**Calculated densities of states near the Fermi level of crystals of space group P6_3mc**

For 13 crystals of space group P6_3mc, the densities of states near the Fermi level were calculated with LAK using VASP, and the values are given below. Before the values were calculated, the structures were relaxed with PBE. The mean atomic mass in the table is not a result of the calculations but follows from the formula.

\begin{tabular}{lrr}
\hline
crystal & mean atomic mass (u) & DOS within 0.2 eV of the Fermi level (states/eV per atom) \\
\hline
Ge3Pb & 106.3 & 0.11 \\
FeBC & 26.2 & 0.12 \\
Si2GeC & 35.2 & 0.14 \\
GeSn2C & 80.5 & 0.15 \\
MgIn2SbP & 81.3 & 0.17 \\
ReBC & 69.7 & 0.23 \\
TaSiC2 & 58.3 & 0.31 \\
GePb2C & 124.8 & 0.34 \\
NbSiC2 & 36.3 & 0.39 \\
IrBC & 71.7 & 0.39 \\
WSiC2 & 59.0 & 0.43 \\
OsBC & 71.0 & 0.46 \\
RuBC & 41.3 & 0.55 \\
\hline
\end{tabular}

No clear relation between the density of states near the Fermi level and the mean atomic mass is seen in this table.